Calculated band gap and formation energy of crystals that contain cadmium

This table contains 15 crystals that contain cadmium together with their band gap and formation energy, each calculated with PBE as implemented in VASP.

```
crystal     structure  band gap (eV)  formation energy (eV/atom)
Cd3BiSb          Cmme          0.000                      0.1194
InCd             R-3m          0.000                      0.0230
TiCd           P4/nmm          0.000                     −0.0612
CdPd2        P6_3/mmc          0.000                     −0.1603
TiCdNiCu         P4mm          0.000                     −0.1700
Cd3Pd      Cu3Au type          0.000                     −0.2024
Cd4Pd3           C2/m          0.000                     −0.2097
Cd2TeSe          C2/m          0.000                     −0.3711
Be4CdTe4S        Imm2          2.140                     −0.4409
Zn3Cd4Se7        Imm2          0.602                     −0.6431
Mg4CdSe5        I-4m2          1.944                     −1.1261
Zn3CdO4         P-4m2          0.238                     −1.3085
MgCd2SnO4        Amm2          0.884                     −1.3590
CdSO4          Pmn2_1          3.055                     −1.3637
BaCdBiF        P4/nmm          0.187                     −1.7221
```

With 0.1194 eV/atom, the formation energy of Cd3BiSb is the highest in the set. With −1.7221 eV/atom, that of BaCdBiF is the lowest. For most pairs of crystals in the table, the one with the higher formation energy has the smaller band gap. One deviation concerns Be4CdTe4S and BaCdBiF: with −0.4409 eV/atom against −1.7221 eV/atom, Be4CdTe4S has the higher formation energy, yet its band gap, 2.140 eV, is larger than the 0.187 eV of BaCdBiF. Grouping the table by whether the crystals contain oxygen gives a mean formation energy of −1.3437 eV/atom for those 3 crystals and −0.4137 eV/atom for the others.